Below are 11 films that contain selenium with their density of states near the Fermi level and work function, as calculated in CP2K with LDA. Before these calculations, all structures were relaxed with PBEsol.

| crystal | crystal structure | film | DOS within 0.2 eV of the Fermi level (states/eV per atom) | work function (eV) |
|---|---|---|---|---|
| KTiSe2(11-20) | R3m | 7.5 Å | 0.45 | 2.52 |
| TiSe(10-10) | NiAs type | 11.6 Å | 0.92 | 4.10 |
| MnCdSeS(11-20) | R3m | 5.7 Å | 0.35 | 4.54 |
| Ti9Se2O7(10-11) | – | 7 Å, Se at the surface | 0.71 | 4.55 |
| Co3Se4(001) | C2/m | 5.3 Å | 0.86 | 5.02 |
| MnZnSe2(10-10) | P-3m1 | 9.8 Å | 0.22 | 5.04 |
| V2CoSe4(010) | C2/m | 6.7 Å | 0.73 | 5.04 |
| NiCuSe2S2(110) | P2/m | 8.7 Å | 0.59 | 5.04 |
| Cu3SeO2(101) | – | 8 Å, Se at the surface | 0.55 | 5.05 |
| V5Se2O8(100) | – | 11 Å, Se at the surface | 0.48 | 5.23 |
| CuSe2(001) | Pa-3 | 6.1 Å | 0.85 | 5.35 |

The density of states near the Fermi level and the work function show no obvious trend against each other in this set. The largest work function in the table belongs to CuSe2(001) (5.35 eV), the smallest work function to KTiSe2(11-20) (2.52 eV).